The table below lists the minimum direct gap and density of 10 crystals that contain arsenic. All values were calculated with PBE in VASP 6.6.1.

```
crystal,structure,minimum direct gap (eV),density (g/cm³)
ScInAsN,P3m1,0.196,4.945
Ga7As5P2,R3m,0.453,4.793
Al4GaAs5,I-4,1.442,3.887
GaAlAs2,C2,0.901,4.328
NaMnAs,P4/nmm,0.547,4.577
Al6GaAs6P,Imm2,1.432,3.645
Al8As7P,Pm,1.467,3.452
Al3InAs4,Pm,0.998,4.130
CsY2AsC,P4mm,0.417,3.745
Al2Ga2Sb3As,R3m,0.162,4.617
```

In most cases, a higher density goes together with a smaller minimum direct gap. A comparison of GaAlAs2 with CsY2AsC runs against this tendency: GaAlAs2 has a higher density (4.328 g/cm³ against 3.745 g/cm³), and yet its minimum direct gap, 0.901 eV, is larger than the 0.417 eV of CsY2AsC. Of all entries, ScInAsN shows the highest density, at 4.945 g/cm³, while Al8As7P shows the lowest density, at 3.452 g/cm³.